# Bulk moduli across crystals that contain antimony

Below you'll find bulk moduli for 12 crystals that contain antimony. These are calculated values. I used SIESTA with LDA. The mean atomic mass isn't a calculated result. It follows from the formula.

| crystal | structure | bulk modulus (GPa) | mean atomic mass (u) |
|---|---|---|---|
| Ga4SbP3 | Amm2 | 75.89 | 61.70 |
| Sb2Te2Se | R3m | 51.36 | 115.54 |
| In2BiSb | P4mm | 41.94 | 140.09 |
| AlGaSbP | Pmm2 | 68.38 | 62.36 |
| GaInSb2 | R3m | 49.73 | 107.02 |
| AlTlSb2 | P-4m2 | 46.82 | 118.72 |
| AlSb | wurtzite | 56.57 | 74.37 |
| GeSb2O6 | P-31m | 113.81 | 45.79 |
| In2SbAs | P-4m2 | 52.73 | 106.58 |
| Cs2NbSbO6 | Fm-3m | 170.13 | 57.65 |
| AlSb | zinc blende | 56.13 | 74.37 |
| InAlSb2 | R3m | 52.11 | 96.33 |

Mean atomic mass and bulk modulus tend to go opposite ways. Where the mean atomic mass is higher, the bulk modulus is usually lower. Sb2Te2Se and GaInSb2 go against this. Sb2Te2Se has the higher mean atomic mass of the two (115.54 u against 107.02 u), but its bulk modulus is higher: 51.36 GPa against 49.73 GPa. In2BiSb has the lowest bulk modulus here, 41.94 GPa. At the other end is Cs2NbSbO6, with 170.13 GPa.